**Table of band gap, electron affinity, surface energy and ionisation energy for films with (11-20) faces that contain hydrogen**

The table lists 9 films with (11-20) faces that contain hydrogen. For each, it gives the band gap, electron affinity, surface energy and ionisation energy. The values were calculated with PBEsol in GPAW.

```
crystal         crystal structure    film  band gap (eV)  electron affinity (eV)  surface energy (J/m²)  ionisation energy (eV)
Cs2HF(11-20)                 R-3m   8.6 Å            2.4                   0.672                  0.214                   3.066
Ba2HF3(11-20)                 R3m   8.7 Å            3.3                   0.722                  0.429                   4.059
CsRbH2(11-20)                R-3m   8.6 Å            2.1                   0.864                  0.235                   3.005
Li2HCl(11-20)                R-3m   5.0 Å            3.2                   1.758                  0.418                   5.000
Y2H2C(11-20)                P-3m1   3.6 Å            0.8                   1.810                  1.328                   2.632
BaAlSiH(11-20)               P3m1  10.8 Å            0.4                   3.290                  0.924                   3.738
BaTlSiH(11-20)               P3m1   9.0 Å            0.4                   3.343                  0.717                   3.787
CuH(11-20)               wurtzite   4.2 Å            0.8                   3.857                  0.719                   4.673
YHSe(11-20)                 P-6m2   3.8 Å            0.9                   4.747                  0.989                   5.615
```

A larger band gap generally went with a smaller electron affinity. This was a tendency, not a strict rule. The tendency failed for YHSe(11-20) and BaAlSiH(11-20). YHSe(11-20) had a larger band gap (0.9 eV against 0.4 eV). But its electron affinity of 4.747 eV was larger than the 3.290 eV of BaAlSiH(11-20).